For 9 crystals of three elements, the mean nearest-neighbour distance, formation energy, minimum optical phonon frequency and density of states near the Fermi level were calculated with r2SCAN in the unnamed code and are given in the table.

```
crystal             mean nearest-neighbour distance (Å)  formation energy (eV/atom)  min. optical phonon at Γ (cm⁻¹)  DOS within 0.2 eV of the Fermi level (states/eV per atom)
TaWN (P3m1)                                        2.15                      -0.371                            68.62                                                       0.57
HfMoN (P3m1)                                       2.16                      -0.846                           128.81                                                       0.31
HfMoC (P3m1)                                       2.18                      -0.507                           123.84                                                       0.49
CaFe2P2 (I4/mmm)                                   2.35                      -0.733                           190.49                                                       0.36
Nb2SnC (P6_3/mmc)                                  2.40                      -0.516                            75.68                                                       0.41
ThNi2Si2 (I4/mmm)                                  2.49                      -0.859                           106.17                                                       0.53
TaCo2Ru (P4/mmm)                                   2.62                      -0.103                           143.77                                                       0.89
NiPdSn (I4/mmm)                                    2.66                      -0.235                            76.42                                                       0.64
Zr2RuSi (P6_3/mmc)                                 2.72                      -0.277                            65.57                                                       0.81
```

In general, the formation energy is higher where the density of states near the Fermi level is higher. ThNi2Si2 and CaFe2P2 are one exception to this tendency: ThNi2Si2 has the higher density of states near the Fermi level (0.53 states/eV per atom against 0.36 states/eV per atom), yet its formation energy is lower (-0.859 eV/atom against -0.733 eV/atom). Of all entries, TaCo2Ru has the highest density of states near the Fermi level (0.89 states/eV per atom) and HfMoN the lowest density of states near the Fermi level (0.31 states/eV per atom).